# Calculated Young's modulus, lattice parameter b and maximum zone-centre phonon frequency without LO shift, crystals of space group P2/m that contain copper

For 14 crystals of space group P2/m that contain copper, the Young's modulus, lattice parameter b and maximum zone-centre phonon frequency without LO shift were calculated with EAM using LAMMPS 22 Jul 2025. The results are tabulated below.

```json
[
  {"crystal": "CoNi2Cu", "Young's modulus (GPa)": 197.5, "b (Å)": 2.505, "max. phonon at Γ, no LO shift (cm⁻¹)": 316.2},
  {"crystal": "Ti3Al2Cu", "Young's modulus (GPa)": 87.5, "b (Å)": 2.867, "max. phonon at Γ, no LO shift (cm⁻¹)": 315.1},
  {"crystal": "Co2Cu", "Young's modulus (GPa)": 165.0, "b (Å)": 2.514, "max. phonon at Γ, no LO shift (cm⁻¹)": 306.7},
  {"crystal": "AlCu5", "Young's modulus (GPa)": 141.3, "b (Å)": 2.611, "max. phonon at Γ, no LO shift (cm⁻¹)": 303.4},
  {"crystal": "Fe2CoCu", "Young's modulus (GPa)": 104.9, "b (Å)": 2.526, "max. phonon at Γ, no LO shift (cm⁻¹)": 290.6},
  {"crystal": "Ni3Cu5", "Young's modulus (GPa)": 161.7, "b (Å)": 2.512, "max. phonon at Γ, no LO shift (cm⁻¹)": 275.1},
  {"crystal": "Ni3CuPt2", "Young's modulus (GPa)": 157.5, "b (Å)": 2.596, "max. phonon at Γ, no LO shift (cm⁻¹)": 273.8},
  {"crystal": "Co2CuAg", "Young's modulus (GPa)": 116.4, "b (Å)": 2.658, "max. phonon at Γ, no LO shift (cm⁻¹)": 268.9},
  {"crystal": "CoCu2Ag", "Young's modulus (GPa)": 86.5, "b (Å)": 2.676, "max. phonon at Γ, no LO shift (cm⁻¹)": 254.7},
  {"crystal": "NiCu2Ag", "Young's modulus (GPa)": 63.8, "b (Å)": 2.696, "max. phonon at Γ, no LO shift (cm⁻¹)": 251.7},
  {"crystal": "Cu2AgPt", "Young's modulus (GPa)": 114.7, "b (Å)": 2.666, "max. phonon at Γ, no LO shift (cm⁻¹)": 249.2},
  {"crystal": "CoCuPt2", "Young's modulus (GPa)": 162.1, "b (Å)": 2.644, "max. phonon at Γ, no LO shift (cm⁻¹)": 247.8},
  {"crystal": "CoCuAg2", "Young's modulus (GPa)": 116.2, "b (Å)": 2.753, "max. phonon at Γ, no LO shift (cm⁻¹)": 231.8},
  {"crystal": "Co2CuAg3", "Young's modulus (GPa)": 69.5, "b (Å)": 2.768, "max. phonon at Γ, no LO shift (cm⁻¹)": 229.3}
]
```

The table showed a tendency for the Young's modulus to be lower in crystals whose lattice parameter b was larger. Against this tendency, the Young's modulus of Ti3Al2Cu (87.5 GPa) was higher than that of NiCu2Ag (63.8 GPa), even though Ti3Al2Cu had the larger lattice parameter b (2.867 Å against 2.696 Å). The highest Young's modulus in the table was found for CoNi2Cu, at 197.5 GPa. The lowest Young's modulus was that of NiCu2Ag, at 63.8 GPa. The 6 crystals that contain silver had a mean Young's modulus of 94.5 GPa. The others had a mean of 147.2 GPa.